The table lists surface energy and mean nearest-neighbour distance for 10 films with (110) faces that contain rhodium. I calculated every value with MACE-MPA-0, running MACE.

\begin{tabular}{lrrrr}
\hline
crystal & crystal structure & film & surface energy (J/m²) & mean nearest-neighbour distance (Å) \\
\hline
PtRh(110) & P4/mmm & 9.6 Å & 2.12 & 2.7239 \\
Fe2CoRh(110) & Heusler & 6.1 Å & 2.04 & 2.5154 \\
Ga2RhRu(110) & Heusler & 10.6 Å & 1.61 & 2.5800 \\
TiAlCoRh(110) & P4mm & 4.2 Å & 1.78 & 2.4122 \\
YRh(110) & CsCl type & 9.6 Å & 1.11 & 2.9010 \\
InRh(110) & CsCl type & 11.3 Å & 1.08 & 2.7524 \\
ScRh(110) & CsCl type & 13.5 Å & 1.51 & 2.7531 \\
CoRh(110) & P4/mmm & 3.8 Å & 2.31 & 2.4255 \\
MnRhP4(110) & P2/m & 7.3 Å & 1.03 & 2.2335 \\
Li2GaRh(110) & F-43m & 6.3 Å & 0.95 & 2.5312 \\
\hline
\end{tabular}

In terms of surface energy, the range runs from 0.95 J/m² for Li2GaRh(110) up to 2.31 J/m² for CoRh(110). Between the surface energy and the mean nearest-neighbour distance there is no clear connection in these results. Taking the 3 crystals that contain cobalt, the mean surface energy is 2.04 J/m², against 1.34 J/m² for the rest.